# Calculated lattice parameter a, estimated Vickers hardness and density of crystals of space group I-4m2

The following values of the lattice parameter a, estimated Vickers hardness and density refer to 7 crystals of space group I-4m2 and were obtained from MACE-MPA-0+D3(BJ) calculations performed with MACE.

```
crystal	a (Å)	estimated Vickers hardness (GPa)	density (g/cm³)
AlGa4Sb5	4.3337	3.9	5.286
In5SbAs2P2	4.3251	3.2	5.263
In3AsP2	4.2305	3.9	4.971
AlGa4As5	4.0149	5.5	4.948
In5AsP4	4.2139	4.0	4.851
Ga3AsP2	3.9044	6.2	4.541
Al3AsP2	3.9026	6.2	2.880
```

A mean estimated Vickers hardness of 3.7 GPa is found for the 3 entries that contain indium, compared with 5.5 GPa for the rest of the table. Taken as a whole, the data suggest that a higher estimated Vickers hardness is usually accompanied by a smaller lattice parameter a. One departure from this pattern concerns AlGa4Sb5 and In5SbAs2P2. The estimated Vickers hardness of AlGa4Sb5 is higher (3.9 GPa against 3.2 GPa), while its lattice parameter a is larger (4.3337 Å against 4.3251 Å).